In this example we computed the isotopically pure lattice thermal conductivity at 300 K and minimum optical phonon frequency of 6 crystals with the wurtzite structure. Every calculation used PET-OMat-S+D3(BJ) and was run in UPET.

```
crystal  lattice thermal conductivity at 300 K, single isotopes (W/(m K))  min. optical phonon at Γ (cm⁻¹)
SiC                                                                591.47                           258.86
CdS                                                                 13.57                            40.42
GaAs                                                                32.65                            49.33
ZnO                                                                 52.40                            96.15
GaP                                                                119.05                            67.06
BP                                                                 461.96                           209.71
```

Of all the crystals, SiC had the highest isotopically pure lattice thermal conductivity at 300 K (591.47 W/(m K)), while CdS had the lowest (13.57 W/(m K)). When we sorted the crystals by isotopically pure lattice thermal conductivity at 300 K, the minimum optical phonon frequency mostly rose along with it: where the isotopically pure lattice thermal conductivity at 300 K was higher, the minimum optical phonon frequency was usually higher too. Not all crystals followed this. Compared with ZnO, GaP had a higher isotopically pure lattice thermal conductivity at 300 K, 119.05 W/(m K) against 52.40 W/(m K), and still a lower minimum optical phonon frequency, 67.06 cm⁻¹ against 96.15 cm⁻¹.